We calculated maximum atomic spin moment and density of states near the Fermi level for 14 point defects in crystals that contain manganese. The method was LDA and the program was SIESTA 5.4.2. The results are collected in the table below. These results rest on structures relaxed with PBEsol, which is another method than the one used here.

| crystal | crystal structure | defect | max. spin moment of an atom (μB) | DOS within 0.4 eV of the Fermi level (states/eV per atom) |
|---|---|---|---|---|
| ScMnO3 | P6_3cm | Y-doped, cell of 30 atoms | 3.43 | 0.155 |
| MnIn2FeO6 | P-6m2 | In vacancy, cell of 29 atoms | 3.24 | 0.290 |
| MnB2 | P6/mmm | Cr-doped, cell of 24 atoms | 1.96 | 0.341 |
| MnCuO2 | C2/m | Mg-doped, cell of 36 atoms | 3.57 | 0.385 |
| Mn2NiAuSb2 | R3m | Au-on-Ni antisite, cell of 24 atoms | 4.08 | 0.416 |
| MnO2 | rutile | O vacancy, cell of 23 atoms | 2.81 | 0.419 |
| VMnO4 | Cmmm | Mn-on-V antisite, cell of 24 atoms | 2.47 | 0.481 |
| MnPtSb | P4_2/mmc | 25% Cu | 3.99 | 0.509 |
| CaMg14Mn | Amm2 | C interstitial, cell of 33 atoms | 3.85 | 0.511 |
| MnAlGe | P4/nmm | 12.5% Co | 1.76 | 0.590 |
| MnZn | CsCl type | 25% Ni | 2.70 | 0.642 |
| Mn2Cu2SbAs | P4mm | Cu vacancy, cell of 23 atoms | 3.46 | 0.645 |
| Mn3Te2Se | P-3m1 | Te-on-Se antisite, cell of 24 atoms | 3.96 | 0.818 |
| Mn3Fe3Co2 | P-4m2 | 16.7% Ni | 2.54 | 1.286 |

The Au-on-Ni antisite in Mn2NiAuSb2 has the largest maximum atomic spin moment in the table, 4.08 μB. At the other end, MnAlGe with 12.5% Co has the smallest maximum atomic spin moment, 1.76 μB. We find no clear trend connecting density of states near the Fermi level and maximum atomic spin moment for these crystals. It helps to look at a subset. Among the crystals, 3 contain antimony. Their mean maximum atomic spin moment is 3.84 μB, against 2.94 μB for the remaining ones.